Crystals of space group P3m1: volume per atom and longitudinal speed of sound

Calculated with PET-OMat-S in UPET 0.3.1: volume per atom and longitudinal speed of sound for 9 crystals of space group P3m1.

```
crystal      volume per atom (Å³)  longitudinal speed of sound (km/s)
ZnCd2Hg3Te6                35.524                                 2.9
TiInAs2                    27.106                                 3.6
Cd3HgSeS3                  27.285                                 3.7
MnCrSeS                    16.636                                 4.2
CoNiSn                     13.840                                 4.5
Ni2AgIr3                   13.977                                 4.6
Mg3Zn2CdS6                 22.616                                 5.3
Co5Ni2Cu                   10.922                                 5.6
YGaN2                      15.159                                 5.7
```

Volume per atom spans from 10.922 Å³ for Co5Ni2Cu to 35.524 Å³ for ZnCd2Hg3Te6. A higher longitudinal speed of sound generally goes with a smaller volume per atom here, though not in every case. One exception: the longitudinal speed of sound of Mg3Zn2CdS6 is higher than that of CoNiSn, 5.3 km/s against 4.5 km/s, yet its volume per atom, 22.616 Å³, is larger than 13.840 Å³. For the 3 crystals that contain cadmium, mean volume per atom is 28.475 Å³. For all others it is 16.273 Å³.